This table collects Debye temperature, mean nearest-neighbour distance and Poisson's ratio for 12 crystals of space group P4/mmm, each calculated with MACE-MPA-0 in MACE.

```
crystal    elastic Debye temperature (K)  mean nearest-neighbour distance (Å)  Poisson's ratio
PtIrW6                               248                                 2.80             0.39
InCuPt2                              265                                 2.79             0.34
Ti2ZnAg                              331                                 2.80             0.34
Al4CuPt                              339                                 2.55             0.33
LaNdS2                               296                                 2.91             0.29
ScAl2BiO6                            610                                 2.00             0.27
Al2CoRh                              554                                 2.52             0.27
SrCaSn2O6                            532                                 2.21             0.26
Al2NiRu                              561                                 2.56             0.26
SrCuO2                               463                                 2.14             0.26
CaMgHf2P4                            389                                 2.66             0.24
SbBrO2                               384                                 2.15             0.24
```

On the whole, Debye temperature runs against mean nearest-neighbour distance: where the mean nearest-neighbour distance is larger, the Debye temperature tends to be lower. Al2NiRu and SbBrO2 go against this: Al2NiRu has the larger mean nearest-neighbour distance of the two (2.56 Å against 2.15 Å), yet its Debye temperature is higher, 561 K against 384 K. Al4CuPt and Al2NiRu match closely in mean nearest-neighbour distance (2.55 Å, 2.56 Å) and still differ clearly in Debye temperature (339 K, 561 K).